I ran PBEsol calculations in VASP for 12 crystals of space group Pm-3m that contain selenium, and the table below gives the linear thermal expansion coefficient at 300 K and band gap that came out of them.

| crystal | linear thermal expansion at 300 K (×10⁻⁶/K) | band gap (eV) |
|---|---|---|
| K8Te3Se | 27.9 | 2.050 |
| Na8SeS3 | 25.2 | 2.297 |
| Li8Se3S | 23.1 | 2.805 |
| Mg3PbSe4 | 21.4 | 0.000 |
| CaPb3Se4 | 17.4 | 0.205 |
| Sr3CaSe4 | 15.0 | 1.987 |
| Ca4Se3S | 14.7 | 1.940 |
| Sr4Se3S | 14.5 | 2.079 |
| Ba4Se3S | 14.1 | 1.877 |
| LaY3Se4 | 12.8 | 0.000 |
| Y4SeS3 | 11.9 | 0.000 |
| La4Se3S | 10.6 | 0.000 |

- Take Ca4Se3S 1.940 eV, Sr4Se3S 2.079 eV, Ba4Se3S 1.877 eV, where one element moves down its group and the rest stay the same. The band gap changes direction along the way.
- The band gap and the linear thermal expansion coefficient at 300 K broadly go together here, so that a larger band gap usually comes with a larger linear thermal expansion coefficient at 300 K.
- Not every pair fits, though. Sr4Se3S has a band gap of 2.079 eV and Mg3PbSe4 one of 0.000 eV, so Sr4Se3S is the one with the larger band gap, and still its linear thermal expansion coefficient at 300 K of 14.5 ×10⁻⁶/K is smaller than the 21.4 ×10⁻⁶/K of Mg3PbSe4.
- For K8Te3Se and Sr4Se3S the band gap is nearly the same, 2.050 eV against 2.079 eV, whereas the linear thermal expansion coefficient at 300 K differs markedly, 27.9 ×10⁻⁶/K against 14.5 ×10⁻⁶/K.